In the table below, 9 point defects in crystals that contain arsenic are listed together with their outward shift of the neighbours and maximum shift of a host atom, which were calculated with PBEsol using GPAW.

| crystal | crystal structure | defect | mean outward shift of neighbours (Å) | max. shift of a host atom (Å) |
|---|---|---|---|---|
| AlInAsP | P3m1 | As vacancy (site 3 of 3), cell of 35 atoms | -0.3 | 0.534 |
| B2SbAs | P-4m2 | B vacancy, cell of 31 atoms | -0.1 | 0.211 |
| Al3AsP2 | Imm2 | Al vacancy (next to 2 As and 2 P), cell of 29 atoms | -0.2 | 0.445 |
| AlGa6SbAs6 | Cm | Ga vacancy (site 2 of 6), cell of 27 atoms | -0.3 | 0.331 |
| CaLi2ZrAs4 | P4mm | Zr vacancy, cell of 31 atoms | 0.0 | 0.119 |
| AlGa3SbAs3 | Pm | Sb-on-Ga antisite (next to 4 As), cell of 32 atoms | 0.2 | 0.364 |
| ZnGeAs2 | R3m | As-on-Ge antisite, cell of 28 atoms | 0.1 | 0.100 |
| Ga6SbAs5 | P3m1 | As vacancy (site 1 of 5), cell of 35 atoms | -0.6 | 2.028 |
| Al2AsP | P3m1 | P vacancy, cell of 35 atoms | -0.2 | 0.563 |

For most entries, a larger maximum shift of a host atom is accompanied by a smaller outward shift of the neighbours. The Al vacancy in Al3AsP2 and the Ga vacancy in AlGa6SbAs6 run against this tendency. Although the Al vacancy in Al3AsP2 has the larger maximum shift of a host atom (0.445 Å, compared with 0.331 Å for the Ga vacancy in AlGa6SbAs6), its outward shift of the neighbours of -0.2 Å is larger than the -0.3 Å of the Ga vacancy in AlGa6SbAs6. Similarly, the tendency is not reproduced in the comparison of the Sb-on-Ga antisite in AlGa3SbAs3 with the B vacancy in B2SbAs. Of the two, the Sb-on-Ga antisite in AlGa3SbAs3 has the larger maximum shift of a host atom (0.364 Å, compared with 0.211 Å for the B vacancy in B2SbAs), while its outward shift of the neighbours (0.2 Å) is larger than that of the B vacancy in B2SbAs (-0.1 Å). Of the crystals listed, the Sb-on-Ga antisite in AlGa3SbAs3 has the largest outward shift of the neighbours, at 0.2 Å, and the As vacancy in Ga6SbAs5 the smallest, at -0.6 Å.